### Computed shear modulus and mean nearest-neighbour distance of crystals of space group Cmmm

Here are shear modulus and mean nearest-neighbour distance for 16 crystals of space group Cmmm. The calculations used MACE-MPA-0 and were carried out in MACE.

| crystal | shear modulus (GPa) | mean nearest-neighbour distance (Å) |
|---|---|---|
| Ta5NbC6 | 210.61 | 2.23 |
| Ta3AlC4 | 167.10 | 2.20 |
| Co5Ir | 117.91 | 2.51 |
| Co5W2Mo | 105.37 | 2.55 |
| GeSnO4 | 103.23 | 1.95 |
| Mn2FeNi9 | 100.58 | 2.49 |
| Ir3O8 | 95.30 | 1.92 |
| GeSn3O8 | 93.80 | 1.99 |
| MnCrO4 | 89.55 | 1.92 |
| HfNb3O8 | 77.50 | 2.05 |
| TaNiO4 | 74.72 | 1.98 |
| YCo4Ni | 63.30 | 2.48 |
| Mg5ZnS6 | 46.75 | 2.59 |
| LaNiPd4 | 45.99 | 2.69 |
| ZrTiSe2S2 | 31.23 | 2.51 |
| CoIr2RuSi8 | 24.40 | 2.38 |

Knowing the shear modulus of a crystal here says little about its mean nearest-neighbour distance.